For 8 crystals that contain tellurium, I calculated minimum direct gaps with AM05 in SIESTA 5.4.2, and the table collects them. For the structures themselves, a prior relaxation with PBEsol was used. Mean atomic masses are taken from the formulas rather than calculated.

```
crystal    structure  mean atomic mass (u)  minimum direct gap (eV)
GaCuTeS          R3m                  73.2                      0.5
ZnCdHgTe3       Imm2                 126.9                      0.5
Ge2Bi2Te5         Cm                 133.5                      0.3
Pb5Te2Se3       C2/m                 152.8                      0.5
Pb3Te2Se      I4/mmm                 159.3                      0.4
Zn4TeSe2S       P3m1                  72.4                      0.5
Zn2TeSe          R3m                  84.3                      0.7
Mg4TeSe2S       P3m1                  51.9                      1.6
```

The largest minimum direct gap in the table belongs to Mg4TeSe2S at 1.6 eV, and the smallest to Ge2Bi2Te5 at 0.3 eV. In general, a larger minimum direct gap goes with a lower mean atomic mass in this table. Zn2TeSe goes against this: its minimum direct gap is larger than that of Zn4TeSe2S (0.7 eV against 0.5 eV), yet its mean atomic mass is higher, 84.3 u against 72.4 u. For the 3 entries that contain sulfur, the mean minimum direct gap comes to 0.9 eV. The remaining crystals average 0.5 eV.